## A table of crystals of space group R-3 with their c-axis lattice thermal conductivity at 300 K and static permittivity

The values in the table were not taken from experiment but calculated with PBEsol in VASP 6.6.1: they gave the c-axis lattice thermal conductivity at 300 K and static permittivity of 9 crystals of space group R-3.

| crystal | c-axis lattice thermal conductivity at 300 K (W/(m K)) | static relative permittivity |
|---|---|---|
| MgSnO3 | 13 | 10.42 |
| MgGeO3 | 13 | 10.71 |
| CaSnB2O6 | 7 | 9.12 |
| RbAlC2O6 | 2 | 6.13 |
| MgSiO3 | 19 | 9.45 |
| CaMgC2O6 | 6 | 7.79 |
| CsAlC2O6 | 1 | 6.42 |
| Li8PtO6 | 5 | 10.26 |
| KAlC2O6 | 2 | 6.09 |

The table showed a tendency for the static permittivity to be higher in crystals whose c-axis lattice thermal conductivity at 300 K was higher. For CaSnB2O6 compared with Li8PtO6, the tendency was reversed. The c-axis lattice thermal conductivity at 300 K was 7 W/(m K) against 5 W/(m K), while the static permittivity was 9.12 against 10.26, so CaSnB2O6 had the higher c-axis lattice thermal conductivity at 300 K and still the lower static permittivity.